This table holds calculated net spin moments per atom for 7 crystals that contain manganese. The method was PBEsol, and the program was FLEUR. Unlike the other columns, mean atomic mass is taken from the formula, not calculated.

\begin{tabular}{lrrr}
\hline
crystal & structure & mean atomic mass (u) & net moment per atom (μB) \\
\hline
LuMnCoSi2 & I-4m2 & 69.0 & 0.2 \\
MnZn4 & Im-3m & 63.3 & 0.0 \\
TiMnCo4Sn2 & P4/mmm & 72.0 & 0.9 \\
MnSb & zinc blende & 88.3 & 2.0 \\
MnGaFeAs & P2\_1 & 63.9 & 0.8 \\
MnCoSb & half-Heusler & 78.5 & 1.0 \\
MnNi6Pt & P4/mmm & 75.3 & 0.8 \\
\hline
\end{tabular}

Where the mean atomic mass is higher, the net spin moment per atom is mostly larger too. The tendency fails for LuMnCoSi2 and MnGaFeAs: mean atomic mass 69.0 u against 63.9 u, net spin moment per atom 0.2 μB against 0.8 μB. The crystal with the higher mean atomic mass, LuMnCoSi2, has the smaller net spin moment per atom. At the ends of the net spin moment per atom range stand MnZn4, with 0.0 μB, and MnSb, with 2.0 μB.